For 14 crystals of two elements, densities of states near the Fermi level were calculated with PW91 in FLEUR. The table sums up what came out. Before these calculations, the structures were relaxed with a different method, PBEsol. The mean atomic mass in the table is not a calculated result. It follows directly from the formula.

| crystal | structure | DOS within 0.2 eV of the Fermi level (states/eV per atom) | mean atomic mass (u) |
|---|---|---|---|
| Ni2Si | P6_3/mmc | 0.55 | 48 |
| Al3Ru2 | P6_3/mmc | 0.50 | 57 |
| HfB2 | P6/mmm | 0.10 | 67 |
| PdSi | Pnma | 0.28 | 67 |
| Mo3Si | Pm-3n | 0.49 | 79 |
| FeRh | CsCl type | 1.03 | 79 |
| Co4Ir | I4/mmm | 1.34 | 86 |
| Nb3In | Pm-3n | 1.54 | 98 |
| Zr2Ta3 | R-3m | 1.65 | 145 |
| AgAu | P3m1 | 0.27 | 152 |
| W7Mo | P-4m2 | 0.40 | 173 |
| GaAu5 | R32 | 0.32 | 176 |
| Ta3Au | Pm-3n | 1.39 | 185 |
| ReW | CsCl type | 0.87 | 185 |

Zr2Ta3 comes out on top for density of states near the Fermi level with 1.65 states/eV per atom, while HfB2 sits at the bottom with 0.10 states/eV per atom. There is no obvious pattern connecting mean atomic mass with density of states near the Fermi level in the table.